Calculated net spin moment per atom outside the frozen 4f shells and volume per atom for crystals of space group C2/m

The table below lists the net spin moment per atom outside the frozen 4f shells and volume per atom of 6 crystals of space group C2/m, which I calculated with PBE in VASP. Whether every crystal here can actually be made is not something these calculations show. Some are only known on paper.

```
crystal,"net moment per atom, without frozen 4f (μB)",volume per atom (Å³)
Sm2Ga3Fe14C2,1.2,12.96
Tb2Fe17C,1.9,13.05
NdCo8As2,0.9,13.45
TbMn2Al8Cu2,0.0,15.27
PrTbZnNi2,0.0,20.22
Tm2CoGePb,0.0,21.41
```

On the whole, the volume per atom is smaller where the net spin moment per atom outside the frozen 4f shells is larger. An exception is Tb2Fe17C: its net spin moment per atom outside the frozen 4f shells is larger than that of Sm2Ga3Fe14C2 (1.9 μB against 1.2 μB), yet its volume per atom is larger (13.05 Å³ against 12.96 Å³). Tm2CoGePb has the largest volume per atom in the table, 21.41 Å³, and Sm2Ga3Fe14C2 has the smallest volume per atom, 12.96 Å³.